### Calculated minimum direct gap and volume per atom for crystals that contain phosphorus

Here you find 15 crystals that contain phosphorus, each with its minimum direct gap and volume per atom. These numbers come from r2SCAN calculations run in VASP 6.6.1.

| crystal | structure | minimum direct gap (eV) | volume per atom (Å³) |
|---|---|---|---|
| SiSnPb2P4 | I-4 | 0.6 | 25.0 |
| K3P | P6_3/mmc | 0.7 | 35.0 |
| Si5GeP8 | Cc | 0.8 | 20.7 |
| Al4SbP3 | Amm2 | 0.8 | 22.5 |
| Al4PN3 | Cm | 0.9 | 12.6 |
| Al4Sb3P | Pmm2 | 1.0 | 27.0 |
| B3SbP2 | Imm2 | 1.0 | 13.5 |
| Ca2Mg4Bi3P | P3m1 | 1.0 | 27.8 |
| Cs4ZnAsP | R3m | 1.4 | 44.6 |
| BaMg2P2 | I4/mmm | 1.6 | 24.0 |
| Al2BAsP2 | Imm2 | 1.7 | 18.1 |
| CaSiAsP | I2_12_12_1 | 1.8 | 22.9 |
| Al3GaP4 | Amm2 | 1.9 | 20.4 |
| Ca3PCl3 | Pm-3m | 2.2 | 26.3 |
| CaLaPO | R-3m | 2.6 | 22.9 |

There is no clear connection between the minimum direct gap and the volume per atom of these crystals. The volume per atom is largest for Cs4ZnAsP (44.6 Å³) and smallest for Al4PN3 (12.6 Å³).